Table: maximum shift of a host atom and outward shift of the neighbours of point defects in crystals that contain germanium

This table holds maximum shift of a host atom and outward shift of the neighbours of 13 point defects in crystals that contain germanium, each computed with PET-OMat-S using UPET.

<table>
<tr><th>crystal</th><th>crystal structure</th><th>defect</th><th>max. shift of a host atom (Å)</th><th>mean outward shift of neighbours (Å)</th></tr>
<tr><td>SiGe2</td><td>Imma</td><td>Si-on-Ge antisite (next to 2 Ge and 2 Si), cell of 30 atoms</td><td>0.05</td><td>−0.04</td></tr>
<tr><td>Ge3N4</td><td>P31c</td><td>N vacancy (site 2 of 4), cell of 27 atoms</td><td>0.06</td><td>−0.06</td></tr>
<tr><td>Si3Ge3N8</td><td>Pm</td><td>Si-on-Ge antisite (site 2 of 3), cell of 28 atoms</td><td>0.09</td><td>−0.08</td></tr>
<tr><td>VW4Si7Ge3</td><td>Cm</td><td>Si vacancy (site 3 of 7), cell of 29 atoms</td><td>0.12</td><td>−0.01</td></tr>
<tr><td>ZnGeO3</td><td>R3c</td><td>Zn vacancy, cell of 39 atoms</td><td>0.13</td><td>0.07</td></tr>
<tr><td>SnGeSiC</td><td>Pmn2_1</td><td>Sn-on-Ge antisite, cell of 32 atoms</td><td>0.15</td><td>0.12</td></tr>
<tr><td>GeSb2Te4</td><td>R-3m</td><td>Ge-on-Sb antisite, cell of 28 atoms</td><td>0.19</td><td>−0.10</td></tr>
<tr><td>Si3Ge</td><td>P3m1</td><td>Si vacancy (next to 3 Ge and 1 Si), cell of 35 atoms</td><td>0.24</td><td>−0.20</td></tr>
<tr><td>GeSb4Te4</td><td>P-3m1</td><td>Sb vacancy (3-fold site), cell of 35 atoms</td><td>0.34</td><td>0.01</td></tr>
<tr><td>SiGe</td><td>Cm</td><td>Si vacancy (site 4 of 5), cell of 29 atoms</td><td>0.39</td><td>−0.25</td></tr>
<tr><td>Be2SiGeAs4</td><td>I-4</td><td>As vacancy, cell of 31 atoms</td><td>0.41</td><td>0.02</td></tr>
<tr><td>Si4Ge3Sn</td><td>P3m1</td><td>Si vacancy (next to 4 Si), cell of 31 atoms</td><td>0.48</td><td>−0.10</td></tr>
<tr><td>Zr3Ge3N8</td><td>R3</td><td>Ge vacancy, cell of 27 atoms</td><td>0.97</td><td>0.50</td></tr>
</table>

The maximum shift of a host atom spans 0.05 Å (the Si-on-Ge antisite in SiGe2) to 0.97 Å (the Ge vacancy in Zr3Ge3N8). Across these entries the outward shift of the neighbours and the maximum shift of a host atom vary without a clear pattern between them.